Computed densities of states near the Fermi level across crystals that contain tin

This table collects 14 crystals that contain tin. Their densities of states near the Fermi level were calculated with GPAW 26.7.0 at the PBE level. The geometries going into these calculations come from a prior relaxation with PBEsol. Keep in mind that the mean atomic mass comes from the chemical formula, not from the calculations.

| crystal | structure | mean atomic mass (u) | DOS within 0.2 eV of the Fermi level (states/eV per atom) |
|---|---|---|---|
| Ti3Sn | P6_3/mmc | 65.58 | 1.02 |
| SiSn | rock salt | 73.40 | 0.52 |
| CoNiSn8 | C222 | 106.73 | 0.43 |
| NiAg2Sn | Pm | 98.29 | 0.43 |
| NbSnH4 | R-3m | 35.94 | 0.41 |
| In3AgSn | Cm | 114.21 | 0.41 |
| NiSn4 | Ccce | 106.71 | 0.38 |
| LiSnS3 | P4mm | 44.37 | 0.34 |
| Ag3Hg3Sn2 | Pmm2 | 145.35 | 0.33 |
| AgAu2Sn | Amm2 | 155.13 | 0.28 |
| GaCu6Sn | Pmm2 | 71.21 | 0.28 |
| Cu2AgSn | R3m | 88.42 | 0.22 |
| Zn2SnSeS2 | Imm2 | 65.43 | 0.20 |
| Si2GeSn | P3m1 | 61.88 | 0.11 |

At the upper end of the density of states near the Fermi level range is Ti3Sn, with 1.02 states/eV per atom. At the lower end is Si2GeSn, with 0.11 states/eV per atom. If you compare mean atomic mass with density of states near the Fermi level row by row, no consistent trend shows up. With a mean atomic mass of 65.58 u for Ti3Sn and 65.43 u for Zn2SnSeS2, the two are almost equal in mean atomic mass. Their density of states near the Fermi level values, 1.02 states/eV per atom and 0.20 states/eV per atom, are not.